**Volume per atom, density and formation energy of crystals that contain nitrogen**

For 11 crystals that contain nitrogen, we calculate the volume per atom, density and formation energy with PBE, running the calculations in SIESTA, and collect the results in the table below. We take the mean atomic mass straight from each formula rather than from the calculations.

| crystal | mean atomic mass (u) | volume per atom (Å³) | density (g/cm³) | formation energy (eV/atom) |
|---|---|---|---|---|
| Al5In3Sb4P2N2 (Cm) | 66 | 23.848 | 4.597 | -0.167 |
| Al6P5N (P31m) | 28 | 18.916 | 2.420 | -0.698 |
| AlGaPN (P-6m2) | 35 | 16.118 | 3.649 | -0.015 |
| Sc2AgGeN4 (P-6m2) | 41 | 13.357 | 5.073 | -0.695 |
| YScN2 (P4/mmm) | 40 | 13.286 | 5.058 | -1.964 |
| ZrVN (P4/nmm) | 52 | 12.960 | 6.670 | -1.356 |
| AlGaInN3 (P2_1) | 42 | 12.727 | 5.513 | -0.704 |
| Si2GeN4 (Pm) | 26 | 11.435 | 3.834 | -0.772 |
| ZrTaNb5N7 (Cm) | 60 | 11.099 | 8.921 | -1.296 |
| Ta2NbN3 (P-3m1) | 83 | 10.960 | 12.546 | -1.167 |
| NbN (NiAs type) | 53 | 10.809 | 8.212 | -1.360 |

The table shows an opposing tendency: a higher density usually goes with a smaller volume per atom. With a density of 5.073 g/cm³, Sc2AgGeN4 outranks Si2GeN4 at 3.834 g/cm³. Its volume per atom, however, comes out larger: 13.357 Å³ for Sc2AgGeN4 against 11.435 Å³ for Si2GeN4. Why is Sc2AgGeN4 denser than Si2GeN4 when its volume per atom is larger? Its average atomic mass of 41 u outweighs the 26 u of Si2GeN4, and since density is mean atomic mass divided by volume per atom, this accounts for it. The volume per atom ranges from 10.809 Å³ for NbN up to 23.848 Å³ for Al5In3Sb4P2N2. The mean volume per atom reaches 19.627 Å³ in the 3 crystals that contain phosphorus and 12.079 Å³ in the remaining crystals.

Some of these crystals exist only on paper, and calculations of this kind do not reveal which of them can be made.